LDA calculations in Quantum ESPRESSO gave the band gap and volume per atom listed here for 14 crystals that contain selenium. The mean atomic mass follows directly from the formula.

```
crystal        structure  mean atomic mass (u)  band gap (eV)  volume per atom (Å³)
BaPb3Se4           Pm-3m                134.35           0.35                29.305
CdSe         zinc blende                 95.69           0.36                27.222
In4Se3S             P3m1                 91.03           0.25                26.951
Pb4Se3S            Pm-3m                137.22           0.00                26.882
In2CdSe4             I-4                 93.99           0.71                26.865
Zn3CdTe2Se2         P3m1                 90.21           0.00                25.622
GaInSe2           I4/mcm                 85.62           0.00                23.501
CrAgTeSe             R3m                 91.61           0.00                21.625
BaFe2Se3            Cmcm                 80.99           0.00                20.588
MoSe2           P6_3/mmc                 84.63           0.70                19.340
Re2Se3S             P3m1                106.90           0.00                17.933
WMoSeS3             P3m1                 75.82           0.69                17.592
Na4SeSO8            F222                 23.64           3.84                12.557
In2Ni8Se          P4/mmm                 70.74           0.00                12.209
```

Of all entries, BaPb3Se4 has the largest volume per atom, at 29.305 Å³, while In2Ni8Se has the smallest, at 12.209 Å³. Crystals with a larger volume per atom mostly have a higher mean atomic mass as well. The trend fails for Zn3CdTe2Se2 against Re2Se3S. With the larger volume per atom (25.622 Å³ against 17.933 Å³), Zn3CdTe2Se2 has the lower mean atomic mass (90.21 u against 106.90 u). For the 3 crystals that contain cadmium, the volume per atom averages 26.570 Å³. For the others it averages 20.771 Å³. With volume per atom 26.951 Å³ for In4Se3S and 26.882 Å³ for Pb4Se3S, the two are close, yet their mean atomic masses differ clearly: 91.03 u against 137.22 u.